Mean nearest-neighbour distance and formation energy for crystals with the cubic Laves structure

The table below gives the mean nearest-neighbour distance and formation energy of 12 crystals with the cubic Laves structure, which I calculated with PET-OMat-S in UPET 0.3.1. Note on the table: the mean atomic mass is taken from the formula and is not a calculated quantity.

| crystal | mean nearest-neighbour distance (Å) | formation energy (eV/atom) | mean atomic mass (u) |
|---|---|---|---|
| In2Pb | 3.33 | 0.074 | 145.61 |
| Cu2Ag | 2.60 | 0.056 | 78.32 |
| KP2 | 2.94 | 0.046 | 33.68 |
| Cu2Au | 2.59 | 0.010 | 108.02 |
| CaLi2 | 3.26 | -0.013 | 17.99 |
| Cu2Pt | 2.53 | -0.050 | 107.39 |
| TaBe2 | 2.44 | -0.218 | 66.32 |
| ZrFe2 | 2.63 | -0.292 | 67.64 |
| TiCo2 | 2.49 | -0.311 | 55.24 |
| LaZn2 | 2.99 | -0.335 | 89.89 |
| YIr2 | 2.83 | -0.818 | 157.78 |
| CaPt2 | 2.88 | -0.954 | 143.41 |

I find the largest value of mean nearest-neighbour distance for In2Pb, 3.33 Å, and the smallest for TaBe2, 2.44 Å. In this set, knowing the formation energy of a crystal tells little about its mean nearest-neighbour distance.